## Computed Poisson's ratio, transverse speed of sound, volume per atom and shear modulus for crystals that contain zinc

Take 7 crystals that contain zinc. Their Poisson's ratio, transverse speed of sound, volume per atom and shear modulus, as listed below, were obtained from SevenNet-0 calculations in SevenNet 0.13.0.

| crystal | structure | Poisson's ratio | transverse speed of sound (km/s) | volume per atom (Å³) | shear modulus (GPa) |
|---|---|---|---|---|---|
| Zn4Cd3O7 | Imm2 | 0.3831 | 2.211 | 14.2 | 29 |
| ZnAgPO4 | I-4 | 0.3426 | 2.009 | 14.3 | 18 |
| ZnAgSbO4 | I-4 | 0.3563 | 1.644 | 17.1 | 13 |
| Zr3Hf2NbZn6 | Cmm2 | 0.4175 | 1.228 | 18.5 | 13 |
| Mg6ZnSe7 | R-3m | 0.3222 | 2.504 | 20.7 | 27 |
| ZnTe | P6_422 | 0.3627 | 1.531 | 26.7 | 14 |
| ZnCd3TeSe3 | R3m | 0.3580 | 1.599 | 29.7 | 14 |

Mg6ZnSe7 has the highest transverse speed of sound here, 2.504 km/s. Zr3Hf2NbZn6 has the lowest, 1.228 km/s. Put the shear modulus next to the transverse speed of sound. Where the shear modulus is higher, the transverse speed of sound is mostly higher as well. ZnTe and ZnAgSbO4 break the pattern. The shear modulus of ZnTe is higher: 14 GPa against 13 GPa. But its transverse speed of sound is lower: 1.531 km/s against 1.644 km/s.